Calculated with r2SCAN in VASP, the density, effective electron mass and volume per atom of 15 crystals of space group Pm that contain sulfur are collected in the table below.

\begin{tabular}{lrrr}
\hline
crystal & density (g/cm³) & electron mass (mₑ) & volume per atom (Å³) \\
\hline
MgHg3S4 & 6.211 & 0.09 & 25.21 \\
Cd5Te3SeS & 5.503 & 0.10 & 31.86 \\
Zn2Cd2TeSeS2 & 5.122 & 0.14 & 25.38 \\
MgCd3S4 & 4.113 & 0.20 & 24.72 \\
Mg3Cd3Te4S2 & 4.438 & 0.20 & 30.71 \\
Hg2Pb6Se5S3 & 7.781 & 0.20 & 28.48 \\
Mg3Zn5S8 & 3.297 & 0.22 & 20.66 \\
Mg5ZnTeSe3S2 & 3.348 & 0.23 & 25.44 \\
Mg3CdSe2S2 & 3.380 & 0.23 & 25.02 \\
NaAgH2S2 & 3.070 & 0.31 & 17.76 \\
Bi4SeS3I4 & 6.293 & 0.39 & 33.40 \\
KNaH2S2 & 1.742 & 0.40 & 20.36 \\
Cs2Y2S3O & 4.284 & 0.51 & 26.93 \\
Zr2SbAs3S12 & 2.896 & 0.86 & 29.10 \\
Zr2As3PS12 & 2.826 & 0.87 & 26.87 \\
\hline
\end{tabular}

The largest effective electron mass in the table belongs to Zr2As3PS12 (0.87 mₑ), the smallest to MgHg3S4 (0.09 mₑ). In most cases, the crystals whose effective electron mass is larger have a lower density. Bi4SeS3I4 and MgCd3S4 go against this tendency. The effective electron mass of Bi4SeS3I4 is larger (0.39 mₑ against 0.20 mₑ), but its density is higher (6.293 g/cm³ against 4.113 g/cm³). Effective electron mass averages 0.17 mₑ among the 5 crystals that contain cadmium and 0.41 mₑ among the others.